Calculated band gaps of crystals of space group P4/mmm

Listed here are 10 crystals of space group P4/mmm with their band gaps. The values were calculated with rev-vdW-DF2, using CP2K. Before these calculations, the structures were relaxed with PBEsol. The column of mean atomic mass is fixed by the formula of each crystal and is not a computed result.

| crystal | mean atomic mass (u) | band gap (eV) |
|---|---|---|
| TaNbRu2 | 119.0 | 0.000 |
| BaZr2SnO6 | 53.4 | 3.106 |
| MgHfAl2O6 | 35.3 | 2.130 |
| TiAl2Cu | 41.3 | 0.000 |
| Ba2TiPbO6 | 62.6 | 0.331 |
| CuAu3 | 163.6 | 0.000 |
| CaHfAl2O6 | 36.9 | 2.260 |
| SnPbTeSe | 133.1 | 0.000 |
| Y2AsP | 70.9 | 0.000 |
| BaHfAl2O6 | 46.6 | 2.100 |

Crystals that contain oxygen, 5 in number, show a mean band gap of 1.985 eV, compared with 0.000 eV for the rest. A larger band gap generally goes with a lower mean atomic mass in this table, with some exceptions. Compared with TiAl2Cu, Ba2TiPbO6 has the larger band gap (0.331 eV against 0.000 eV) and yet the higher mean atomic mass (62.6 u against 41.3 u).